Calculations with PW91 in VASP provide the maximum gap near the Fermi level and maximum atomic spin moment of the 8 point defects in crystals that contain oxygen compiled below. Structural relaxation preceded the calculations and was carried out with PBEsol.

```
crystal,crystal structure,defect,max. gap near the Fermi level (eV),max. spin moment of an atom (μB)
Mg2ZnCdO4,P3m1,"Cd vacancy, cell of 31 atoms",1.324,0.4
GeO2,P3_221,"Ge vacancy, cell of 26 atoms",1.788,0.8
BaZrP2O8,P-3m1,"Si-doped, cell of 36 atoms",4.027,0.3
ZrSi3O8,C2,"N-doped, cell of 24 atoms",3.756,0.5
GaInCu2O4,P-3m1,"Ga vacancy, cell of 31 atoms",0.384,0.2
Li2PNO2,Cmc2_1,"Ge-doped, cell of 36 atoms",5.321,0.2
Al2GaInO6,Cm,"Al vacancy (4-fold site), cell of 29 atoms",2.228,0.5
Mg3Zn2O5,R-3m,"Zn vacancy, cell of 39 atoms",3.049,0.2
```

The table reveals no consistent connection between maximum atomic spin moment and maximum gap near the Fermi level.